Young's modulus, Poisson's ratio, transverse speed of sound and elastic constant C33 for crystals of four elements

For each of 16 crystals of four elements, the table gives Young's modulus, Poisson's ratio, transverse speed of sound and elastic constant C33. These are SevenNet-l3i5 results obtained with SevenNet.

| crystal | structure | Young's modulus (GPa) | Poisson's ratio | transverse speed of sound (km/s) | C33 (GPa) |
|---|---|---|---|---|---|
| TiMo2SiC4 | P3m1 | 81.05 | 0.4283 | 2.3 | 270.06 |
| MnFeNi3Pt3 | P-4m2 | 196.89 | 0.3637 | 2.2 | 315.12 |
| MgZn3Se2S2 | R3m | 57.12 | 0.3413 | 2.3 | 103.26 |
| Be2Hg2SeS3 | P3m1 | 56.83 | 0.3410 | 1.9 | 145.03 |
| In3AgAs2Se2 | P-4m2 | 46.36 | 0.3395 | 1.8 | 62.25 |
| TiAl2Mo3C2 | P3m1 | 169.65 | 0.3228 | 3.2 | 250.96 |
| Mg3ScGaO6 | R3m | 150.45 | 0.3160 | 4.0 | 218.46 |
| Mg2ZnCdO4 | P4/mmm | 178.62 | 0.3116 | 3.5 | 241.46 |
| In2CdSiO6 | R-3 | 169.45 | 0.3025 | 3.2 | 223.39 |
| Mg2ZnCdSe4 | P4/mmm | 78.90 | 0.3000 | 2.4 | 105.26 |
| Sc2AlBiO6 | R3 | 178.17 | 0.2914 | 3.4 | 197.08 |
| HfCr2CN2 | I4/mmm | 348.03 | 0.2884 | 3.9 | 550.87 |
| AlBBiAs | P3m1 | 68.73 | 0.2771 | 2.1 | 140.62 |
| Ba3Zr2Nb2O12 | R-3m | 228.62 | 0.2610 | 4.0 | 258.94 |
| HfTiCN | P4/mmm | 409.84 | 0.2444 | 4.2 | 621.01 |
| Li16Sb2N8O | R-3 | 144.17 | 0.2115 | 4.5 | 121.39 |

Crystals with a higher Young's modulus mostly have a higher elastic constant C33 as well. Compare Sc2AlBiO6 and TiMo2SiC4: Young's modulus 178.17 GPa against 81.05 GPa, elastic constant C33 197.08 GPa against 270.06 GPa. Here the higher Young's modulus comes with an elastic constant C33 that is lower.